# Computed ionisation energy, minimum direct gap and electron affinity for films with (11-20) faces

We ran PBE in the unnamed plane-wave code on 14 films with (11-20) faces. What came out is the ionisation energy, minimum direct gap and electron affinity you see in the table.

<table>
<tr><th>crystal</th><th>crystal structure</th><th>film</th><th>ionisation energy (eV)</th><th>minimum direct gap (eV)</th><th>electron affinity (eV)</th></tr>
<tr><td>Y2O3(11-20)</td><td>P-3m1</td><td>9.2 Å</td><td>4.19</td><td>2.670</td><td>1.56</td></tr>
<tr><td>SrPbCl4(11-20)</td><td>–</td><td>8 Å, Pb at the surface</td><td>6.27</td><td>3.516</td><td>2.78</td></tr>
<tr><td>Si2Sn(11-20)</td><td>P3m1</td><td>6.2 Å, H-capped</td><td>4.81</td><td>1.476</td><td>3.34</td></tr>
<tr><td>Si5Sn(11-20)</td><td>P3m1</td><td>6.0 Å, H-capped</td><td>4.86</td><td>1.484</td><td>3.37</td></tr>
<tr><td>Si2GeSn(11-20)</td><td>P3m1</td><td>10.3 Å, H-capped</td><td>4.58</td><td>1.324</td><td>3.52</td></tr>
<tr><td>Al2AsP(11-20)</td><td>R3m</td><td>4.0 Å</td><td>5.83</td><td>2.204</td><td>3.73</td></tr>
<tr><td>SnPbSe2(11-20)</td><td>R-3m</td><td>17.3 Å</td><td>4.50</td><td>0.577</td><td>3.92</td></tr>
<tr><td>Al2Ga3Sb5(11-20)</td><td>–</td><td>9 Å, Sb at the surface</td><td>4.66</td><td>1.019</td><td>3.94</td></tr>
<tr><td>AlInP2(11-20)</td><td>R3m</td><td>8.1 Å</td><td>5.54</td><td>1.748</td><td>4.02</td></tr>
<tr><td>GeSn3(11-20)</td><td>P3m1</td><td>9.1 Å, H-capped</td><td>4.72</td><td>0.578</td><td>4.14</td></tr>
<tr><td>InCuO2(11-20)</td><td>R3m</td><td>3.5 Å</td><td>5.13</td><td>0.994</td><td>4.30</td></tr>
<tr><td>MgGeN2(11-20)</td><td>P3m1</td><td>4.9 Å</td><td>5.21</td><td>0.839</td><td>4.37</td></tr>
<tr><td>InN(11-20)</td><td>wurtzite</td><td>10.7 Å</td><td>5.32</td><td>0.428</td><td>4.97</td></tr>
<tr><td>GaInSe3(11-20)</td><td>R3c</td><td>10.2 Å</td><td>5.86</td><td>0.581</td><td>5.28</td></tr>
</table>

Put the electron affinity next to the minimum direct gap. Mostly, when one goes up, the other goes down. Here's an exception. The electron affinity of InCuO2(11-20), 4.30 eV, is larger than the 3.92 eV of SnPbSe2(11-20). Even so, the minimum direct gap of InCuO2(11-20) is larger: 0.994 eV, where SnPbSe2(11-20) has 0.577 eV.